# Results for crystals that contain bromine: mean nearest-neighbour distance and band gap

Using VASP with rev-vdW-DF2, we computed the mean nearest-neighbour distance and band gap of 16 crystals that contain bromine. The table gives the values.

| crystal | mean nearest-neighbour distance (Å) | band gap (eV) |
|---|---|---|
| Be4IBr6Cl (Pm) | 2.1763 | 4.755 |
| BiBr3 (C2/m) | 2.8912 | 2.607 |
| InBr3 (P2_1/c) | 2.5279 | 2.166 |
| Ga2PBr (R3m) | 2.5197 | 1.256 |
| MnBr2 (R-3m) | 2.6827 | 1.213 |
| NiSnBr6 (R3) | 2.5553 | 0.995 |
| Co2Br5Cl (Amm2) | 2.3394 | 0.676 |
| BiBr (C2/m) | 2.9609 | 0.484 |
| CoNi2BrCl5 (Cm) | 2.4024 | 0.273 |
| CoSBr (Pmmn) | 2.2870 | 0.000 |
| NiSiBr6 (P4/mmm) | 2.4636 | 0.000 |
| MnIrBr6 (C2/c) | 2.4770 | 0.000 |
| KSn2AsBr2 (P-6m2) | 3.0920 | 0.000 |
| Mn2As3P2BrCl2 (Cm) | 2.4355 | 0.000 |
| CrAsBr (P3m1) | 2.4804 | 0.000 |
| MoAsBr (P-6m2) | 2.6230 | 0.000 |

For the 4 crystals that contain arsenic, the mean band gap came to 0.000 eV, compared with 1.202 eV for the others. No clear trend linked the band gap to the mean nearest-neighbour distance in this set of crystals.